Worked example on crystals of space group P4/mbm: transverse speed of sound and density of states near the Fermi level

The values in the table were not taken from experiment but calculated with PBEsol in VASP 6.6.1: they gave the transverse speed of sound and density of states near the Fermi level of 9 crystals of space group P4/mbm. We obtained the mean atomic mass from the formula of each crystal, not from the calculations.

| crystal | transverse speed of sound (km/s) | DOS within 0.2 eV of the Fermi level (states/eV per atom) | mean atomic mass (u) |
|---|---|---|---|
| Zr2TiSi2 | 4.227 | 0.99 | 57.30 |
| Ta3Ga2 | 2.932 | 0.32 | 136.46 |
| LaB2C2 | 4.743 | 0.19 | 36.91 |
| LiLa2Rh2 | 1.445 | 0.76 | 98.12 |
| Ga2Mo3 | 3.236 | 0.75 | 85.46 |
| Ti2RuSi2 | 4.272 | 0.65 | 50.59 |
| Ti2IrSi2 | 3.961 | 0.52 | 68.82 |
| TiNb2Si2 | 4.585 | 0.28 | 57.97 |
| Ta3B2 | 3.613 | 0.28 | 112.89 |

The highest transverse speed of sound in the table belonged to LaB2C2, at 4.743 km/s, while LiLa2Rh2 had the lowest transverse speed of sound, at 1.445 km/s. When the crystals were compared by mean atomic mass and by transverse speed of sound, a higher mean atomic mass was mostly matched by a lower transverse speed of sound. Comparing Ta3Ga2 with LiLa2Rh2 gave a counterexample. The mean atomic mass of Ta3Ga2, 136.46 u, was higher than that of LiLa2Rh2, 98.12 u, whereas its transverse speed of sound, 2.932 km/s, was higher than the 1.445 km/s found for LiLa2Rh2.